# Calculated volume per atom, density and band gap for crystals with the rock-salt structure that contain oxygen

The table below lists the volume per atom, density and band gap of 6 crystals with the rock-salt structure that contain oxygen, all calculated with r2SCAN in the unnamed code.

```
crystal  volume per atom (Å³)  density (g/cm³)  band gap (eV)
MgO                      9.29              3.6           5.68
CaO                     13.78              3.4           4.20
SrO                     17.17              5.0           3.80
BaO                     21.30              6.0           2.38
CoO                      8.37              7.4           0.00
FeO                      9.70              6.1           0.00
```

In the sequence MgO 5.68 eV, CaO 4.20 eV, SrO 3.80 eV, BaO 2.38 eV, each step down the group gives a smaller value of the band gap. The density and the band gap broadly run against each other here: where the first is higher, the second is usually smaller. This does not hold for MgO and CaO: the density of MgO is higher (3.6 g/cm³ compared with 3.4 g/cm³), but its band gap is larger, 5.68 eV against 4.20 eV.